## The mean nearest-neighbour distance and density of crystals of space group C2 that contain phosphorus

The values in the table come from r2SCAN calculations in VASP 6.6.1 and give the mean nearest-neighbour distance and density of 12 crystals of space group C2 that contain phosphorus. The calculations do not establish that all of these crystals can be made. Several of them exist only in theory.

```json
[
  {"crystal": "TaNb3As2P2", "mean nearest-neighbour distance (Å)": 2.5571, "density (g/cm³)": 8.3},
  {"crystal": "Ta2Nb2AsP3", "mean nearest-neighbour distance (Å)": 2.5394, "density (g/cm³)": 9.1},
  {"crystal": "Cd2Ge2Bi2AsP", "mean nearest-neighbour distance (Å)": 2.5369, "density (g/cm³)": 6.4},
  {"crystal": "TaNb3P4", "mean nearest-neighbour distance (Å)": 2.5352, "density (g/cm³)": 7.6},
  {"crystal": "TaNbP2", "mean nearest-neighbour distance (Å)": 2.5316, "density (g/cm³)": 8.8},
  {"crystal": "Ta3NbP4", "mean nearest-neighbour distance (Å)": 2.5288, "density (g/cm³)": 10.0},
  {"crystal": "Ta3Nb2VAs3P3", "mean nearest-neighbour distance (Å)": 2.5235, "density (g/cm³)": 9.3},
  {"crystal": "Cu2Ag4AsPSe8", "mean nearest-neighbour distance (Å)": 2.4030, "density (g/cm³)": 5.6},
  {"crystal": "Cd2AsP3", "mean nearest-neighbour distance (Å)": 2.3575, "density (g/cm³)": 4.7},
  {"crystal": "Zn2Si2As3P", "mean nearest-neighbour distance (Å)": 2.3270, "density (g/cm³)": 4.4},
  {"crystal": "ZnCu3SiSn3P8", "mean nearest-neighbour distance (Å)": 2.3124, "density (g/cm³)": 4.5},
  {"crystal": "Ga3AsP2O12", "mean nearest-neighbour distance (Å)": 1.6246, "density (g/cm³)": 3.8}
]
```

The density ranges from 3.8 g/cm³ for Ga3AsP2O12 to 10.0 g/cm³ for Ta3NbP4. Crystals with a larger mean nearest-neighbour distance tend to have a higher density as well, though the relation is not strict. An exception is TaNb3As2P2: its mean nearest-neighbour distance of 2.5571 Å is larger than that of Ta3NbP4 (2.5288 Å), while its density of 8.3 g/cm³ is lower than that of Ta3NbP4 (10.0 g/cm³). The mean density is 8.8 g/cm³ among the 6 crystals that contain niobium and 4.9 g/cm³ among the others. The mean nearest-neighbour distance hardly separates Cd2Ge2Bi2AsP (2.5369 Å) from Ta3Nb2VAs3P3 (2.5235 Å), yet their density does: 6.4 g/cm³ against 9.3 g/cm³.